This table contains volume per atom, formation energy and density of 13 crystals that contain titanium, computed at the PBE level with VASP 6.6.1.

\begin{tabular}{lrrrr}
\hline
crystal & structure & volume per atom (Å³) & formation energy (eV/atom) & density (g/cm³) \\
\hline
TiAu & Pmma & 17.10 & -0.404 & 11.891 \\
Zr2TiTaSi4 & Pm & 16.41 & -0.763 & 6.623 \\
Ti4Ni4SiGe3 & Pm & 13.84 & -0.720 & 6.721 \\
TiVSi2 & Cmmm & 13.81 & -0.406 & 4.659 \\
Ti3Co2Si3 & Cmcm & 13.65 & -0.772 & 5.257 \\
Ti4Ni3P8 & P-4m2 & 13.63 & -0.811 & 4.999 \\
Ti2TaNbCo12 & I4/mmm & 11.87 & -0.229 & 9.413 \\
Ti3V3Al2C4 & P3m1 & 11.78 & -0.712 & 4.679 \\
Zr2TiN3 & I4/mmm & 11.43 & -1.706 & 6.593 \\
TiTa2Nb2MoN6 & P-6 & 11.31 & -1.066 & 9.487 \\
Sc2TiGeO7 & Cmc2\_1 & 11.25 & -2.727 & 4.327 \\
HfTi2N3 & C2/m & 10.37 & -1.725 & 8.444 \\
HfTi2O6 & P-3m1 & 9.93 & -2.994 & 6.877 \\
\hline
\end{tabular}

At the top of the range in formation energy stands Ti2TaNbCo12 with -0.229 eV/atom. At the bottom stands HfTi2O6 with -2.994 eV/atom. Crystals with a higher formation energy mostly have a larger volume per atom as well.

One exception is given by Ti2TaNbCo12 and Zr2TiTaSi4, with values of formation energy of -0.229 eV/atom and -0.763 eV/atom and values of volume per atom of 11.87 Å³ and 16.41 Å³. Here the crystal with the higher formation energy, Ti2TaNbCo12, has the smaller volume per atom. A further exception is given by Ti3V3Al2C4 and Ti3Co2Si3: the formation energy of Ti3V3Al2C4 is higher (-0.712 eV/atom against -0.772 eV/atom), yet its volume per atom is smaller (11.78 Å³ against 13.65 Å³).